Table of band gap, ionisation energy, electron affinity and surface energy for films with (010) faces that contain arsenic

We ran PBE calculations in VASP on 9 films with (010) faces that contain arsenic, and the table shows the resulting band gap, ionisation energy, electron affinity and surface energy.

```
crystal            crystal structure    film  band gap (eV)  ionisation energy (eV)  electron affinity (eV)  surface energy (J/m²)
AlGa3AsP3(010)                    Cm   3.9 Å            1.9                     5.6                     3.7                    0.6
Al2Ga2AsN3(010)                   Cm   5.1 Å            1.1                     5.2                     4.1                    0.7
As2Te2S(010)                    C2/m   3.9 Å            1.0                     5.2                     4.2                    0.1
Al2GaAs3(010)                   Imm2  18.3 Å            1.0                     5.1                     4.2                    0.7
Ga3AlAs4(010)                     Cm   8.2 Å            1.1                     5.1                     4.0                    0.6
Ga3InAs4(010)                     Cm  10.4 Å            0.9                     5.0                     4.1                    0.4
AlGaIn3As3N2(010)                 Cm   5.8 Å            0.6                     5.0                     4.4                    0.5
GaIn2SbAs2(010)                 Imm2   6.5 Å            0.3                     4.5                     4.2                    0.5
K2NaAlAs2(010)                  Ibam  15.1 Å            0.8                     2.0                     1.3                    0.2
```

Crystals with a larger band gap mostly have a higher ionisation energy as well, although the trend is not strict. Ga3AlAs4(010) and As2Te2S(010) break the pattern: Ga3AlAs4(010) has the larger band gap of the two (1.1 eV versus 1.0 eV), and still its ionisation energy (5.1 eV) is lower than that of As2Te2S(010) (5.2 eV). The largest band gap in the table belongs to AlGa3AsP3(010) (1.9 eV), and the smallest to GaIn2SbAs2(010) (0.3 eV).